## Computed densities of states near the Fermi level for crystals of space group Pm

Listed here are densities of states near the Fermi level for 7 crystals of space group Pm. The values were obtained from calculations with PBE in SIESTA 5.4.2. Structural relaxation had been carried out separately, with PBEsol, prior to these calculations. The mean atomic mass is derived from the chemical formula rather than from the calculations.

\begin{tabular}{lrr}
\hline
crystal & DOS within 0.2 eV of the Fermi level (states/eV per atom) & mean atomic mass (u) \\
\hline
Co2Ni2Si3Ge & 0.3 & 49.0 \\
Hf3Ni4Si & 0.6 & 99.8 \\
Co2Pt2Si3Ge & 0.2 & 83.1 \\
Ni2Cu3AgSn2 & 0.4 & 81.7 \\
Ga2In2SbP3 & 0.0 & 73.0 \\
CrFeB7C & 0.4 & 19.6 \\
Co2Pd2Si3Ge & 0.3 & 60.9 \\
\hline
\end{tabular}

At the top of the range in density of states near the Fermi level stands Hf3Ni4Si with 0.6 states/eV per atom. At the bottom stands Ga2In2SbP3 with 0.0 states/eV per atom. No clear relation between the density of states near the Fermi level and the mean atomic mass is seen in this table. Among the listed crystals, 3 contain nickel. Their mean density of states near the Fermi level is 0.4 states/eV per atom, compared with 0.2 states/eV per atom for the rest.